# Crystals of space group Cm: minimum direct gap, formation energy and volume per atom

The following table gives the minimum direct gap, formation energy and volume per atom of 16 crystals of space group Cm, as calculated with r2SCAN in the unnamed plane-wave code. Unlike the other columns, the mean atomic mass was derived from the formula of each crystal rather than calculated.

| crystal | minimum direct gap (eV) | formation energy (eV/atom) | mean atomic mass (u) | volume per atom (Å³) |
|---|---|---|---|---|
| B6AsN5 | 1.502 | -0.606 | 17.48 | 7.082 |
| Mg3Al2SnO8 | 3.708 | -2.826 | 26.68 | 10.630 |
| Sc2SiGeO7 | 5.180 | -3.103 | 27.51 | 11.970 |
| Sc3AlGa2N6 | 2.618 | -1.381 | 32.11 | 12.324 |
| Sc2SiSnO7 | 4.835 | -3.016 | 31.70 | 12.868 |
| TaVMoO8 | 1.860 | -2.488 | 41.44 | 13.344 |
| Sc2NbSbO8 | 4.161 | -2.908 | 36.05 | 13.693 |
| ScAlIn2N4 | 1.728 | -0.869 | 44.70 | 13.868 |
| MgCd3O4 | 0.735 | -1.575 | 53.19 | 15.086 |
| YGaIn2N4 | 0.933 | -0.558 | 55.54 | 15.126 |
| AlGa2In2P5 | 1.837 | -0.492 | 55.09 | 22.370 |
| ScZnCuSe3 | 1.449 | -1.024 | 68.47 | 23.773 |
| LaScTa2S8 | 1.229 | -1.481 | 66.85 | 24.240 |
| AlIn5As2P4 | 1.087 | -0.430 | 72.90 | 25.631 |
| CdCu2SiTe3Se | 0.659 | -0.281 | 91.17 | 26.532 |
| CaMg3Se4 | 3.194 | -1.582 | 53.61 | 28.377 |

In most cases, a higher mean atomic mass was accompanied by a larger volume per atom. This did not hold for ScZnCuSe3 and CaMg3Se4. The mean atomic mass of ScZnCuSe3, 68.47 u, exceeded that of CaMg3Se4, 53.61 u, but the volume per atom of ScZnCuSe3 was smaller, at 23.773 Å³ against 28.377 Å³. Separating the 3 crystals that contain selenium from the others gave a mean volume per atom of 26.227 Å³ for the former and 15.249 Å³ for the latter. The calculations themselves did not show that all the crystals were attainable, and some were known only as theoretical structures.